### Table: elastic constant C12, effective electron mass, volume per atom and maximum zone-centre phonon frequency without LO shift for crystals that contain aluminium

Here are the calculated elastic constant C12, effective electron mass, volume per atom and maximum zone-centre phonon frequency without LO shift for 6 crystals that contain aluminium, obtained with LDA in VASP.

```
crystal     structure  C12 (GPa)  electron mass (mₑ)  volume per atom (Å³)  max. phonon at Γ, no LO shift (cm⁻¹)
AlInO3            R32      182.4               0.279                10.333                                 686.3
ScAlGaInO6         R3      178.3               0.353                10.329                                 685.0
YAl3O6             R3      169.7               0.459                 9.375                                 765.2
Al3AsP2          P3m1       54.9               0.315                20.906                                 438.6
Al3As2P          P3m1       51.5               0.321                21.685                                 451.2
Al6SbAs5         P3m1       45.0               0.318                23.482                                 386.4
```

On the whole, the volume per atom is smaller where the elastic constant C12 is higher. Compare AlInO3 with YAl3O6: elastic constant C12 182.4 GPa against 169.7 GPa, volume per atom 10.333 Å³ against 9.375 Å³. The elastic constant C12 of AlInO3 is higher, and still its volume per atom is larger. Of the crystals, 3 contain oxygen. Their mean elastic constant C12 is 176.8 GPa, that of the others 50.5 GPa. Calculated with LDA, volumes are usually slightly smaller than measured, so the densities are slightly higher than measured.